Calculated values of formation energy, shear modulus, bulk modulus and volume per atom are given below for 10 crystals of space group Imm2. All were obtained with PET-OMat-S using UPET.

| crystal | formation energy (eV/atom) | shear modulus (GPa) | bulk modulus (GPa) | volume per atom (Å³) |
|---|---|---|---|---|
| Eu2MnCrSb4 | -0.45 | 28.05 | 22.75 | 26.3 |
| Al3Sb2As | -0.24 | 31.27 | 53.57 | 27.8 |
| AlGa4Sb5 | -0.14 | 29.66 | 46.51 | 30.1 |
| SiGeC14 | 0.54 | 279.30 | 308.40 | 7.1 |
| GaB2Sb2As | 0.18 | 58.17 | 82.19 | 20.0 |
| AlGa2Sb2As | -0.21 | 31.35 | 49.79 | 27.8 |
| As3N5 | 0.70 | 66.62 | 81.61 | 11.8 |
| Ge4Sn5C | 0.26 | 32.26 | 51.87 | 26.8 |
| Al2InAsN2 | -0.65 | 48.36 | 98.46 | 15.5 |
| Al4In4Bi4As3P | -0.09 | 20.22 | 43.77 | 30.8 |

Where the volume per atom is larger, the shear modulus is, as a rule, lower. An exception is formed by AlGa2Sb2As and Eu2MnCrSb4: the volume per atom of AlGa2Sb2As (27.8 Å³) is larger than that of Eu2MnCrSb4 (26.3 Å³), yet its shear modulus (31.35 GPa) is higher than that of Eu2MnCrSb4 (28.05 GPa). The mean volume per atom amounts to 26.4 Å³ among the 5 crystals that contain antimony and to 18.4 Å³ among the rest.